In this example we consider 18 crystals of three elements. For each of them the minimum optical phonon frequency and effective hole mass were calculated at the rVV10 level using the unnamed code, and the results are collected in the following table.

| crystal | min. optical phonon at Γ (cm⁻¹) | hole mass (mₑ) |
|---|---|---|
| Ge3Sn5O8 (P4mm) | -50.7 | 2.689 |
| BiTeBr (Pnma) | 19.0 | 2.308 |
| WMoTe4 (Cmm2) | 68.8 | 1.568 |
| BiBrO (Pnma) | 35.8 | 1.226 |
| MgSnS2 (P4/nmm) | -84.0 | 1.198 |
| GaB2N3 (Fmm2) | 116.1 | 1.135 |
| SrSnBr4 (P4/nmm) | -38.2 | 1.038 |
| ZnPb2Br6 (I4/mmm) | -51.5 | 1.022 |
| SiGeS4 (I4_1/a) | 42.4 | 0.997 |
| H3C3S (P2_1/c) | 17.5 | 0.903 |
| Mo2SeS3 (P3m1) | 30.3 | 0.841 |
| CdSnO2 (P4mm) | 111.8 | 0.814 |
| BiTeCl (P6_3mc) | 20.8 | 0.653 |
| InBiS3 (R3m) | 42.5 | 0.647 |
| In2SiS3 (P-1) | 33.5 | 0.553 |
| GeSnBr4 (P4/nmm) | -67.0 | 0.377 |
| InSbSe3 (R3m) | 43.1 | 0.365 |
| B6SbN5 (R32) | -218.4 | 0.334 |

Of the crystals in the table, GaB2N3 has the highest minimum optical phonon frequency, 116.1 cm⁻¹, and B6SbN5 has the lowest, -218.4 cm⁻¹. In this table, minimum optical phonon frequency and effective hole mass show no clear relation to each other. The crystals Ge3Sn5O8 and ZnPb2Br6 agree closely in minimum optical phonon frequency (-50.7 cm⁻¹ against -51.5 cm⁻¹) but differ markedly in effective hole mass (2.689 mₑ against 1.022 mₑ). In the table of phonon frequencies, a negative value should be read as an imaginary frequency. Such a frequency indicates that the structure is not stable in this form.